## Calculated band gap and effective electron mass of crystals that contain phosphorus

The table covers 9 crystals that contain phosphorus. Its columns give the band gap and effective electron mass. Every value comes from a calculation with LDA in CP2K. The geometries were not relaxed in these runs. They had been relaxed with PBEsol before. LDA usually gives band gaps below the measured values.

| crystal | structure | band gap (eV) | electron mass (mₑ) |
|---|---|---|---|
| Al3GaAsP3 | R3m | 1.359 | 0.335 |
| Ga4InAs2P3 | Cm | 0.598 | 0.049 |
| Ga5As4P | R3m | 0.451 | 0.031 |
| Al2GaB2P5 | R3m | 0.618 | 0.369 |
| Na4HgP2 | R-3m | 0.788 | 0.208 |
| AlGa2As2P | P3m1 | 0.793 | 0.072 |
| B6P5N | P31m | 0.892 | 0.337 |
| AlPO4 | P3_121 | 5.529 | 0.523 |
| Al4AsP3O16 | I-4 | 4.938 | 0.847 |

For AlPO4, the band gap is 5.529 eV. No other crystal here reaches that. At the other end stands Ga5As4P, with 0.451 eV. Where the band gap is larger, the effective electron mass is mostly larger too. Al3GaAsP3 is an exception. Its band gap is larger than that of Al2GaB2P5, 1.359 eV against 0.618 eV. Yet its effective electron mass is smaller, 0.335 mₑ against 0.369 mₑ. 5 crystals in the table contain gallium. Their mean band gap is 0.764 eV. The others average 3.037 eV.